This table contains Fermi velocity and density of states near the Fermi level of 10 elemental crystals. The values come from WC calculations run in Elk. Relaxation of the structures had been done separately with PBEsol.

| crystal | structure | mean Fermi velocity (×10⁵ m/s) | DOS within 0.2 eV of the Fermi level (states/eV per atom) |
|---|---|---|---|
| Hg | P6/mmm | 11.334 | 0.20 |
| Na | I4/mmm | 10.678 | 0.46 |
| Na | bcc | 10.675 | 0.46 |
| Ga | Cmce | 7.864 | 0.22 |
| Cs | bcc | 5.280 | 1.29 |
| Ca | fcc | 3.510 | 1.25 |
| Cr | hcp | 3.230 | 1.55 |
| Sr | bcc | 2.914 | 1.11 |
| Ca | bcc | 2.812 | 1.66 |
| Er | hcp | 0.565 | 7.83 |

Of all entries, Er shows the highest density of states near the Fermi level (7.83 states/eV per atom) and Hg the lowest (0.20 states/eV per atom). A higher Fermi velocity mostly goes with a lower density of states near the Fermi level in this table. The tendency does not hold for Cs compared with Sr. With Fermi velocity values of 5.280 ×10⁵ m/s and 2.914 ×10⁵ m/s, their densities of states near the Fermi level are 1.29 states/eV per atom and 1.11 states/eV per atom, so the density of states near the Fermi level of Cs is higher.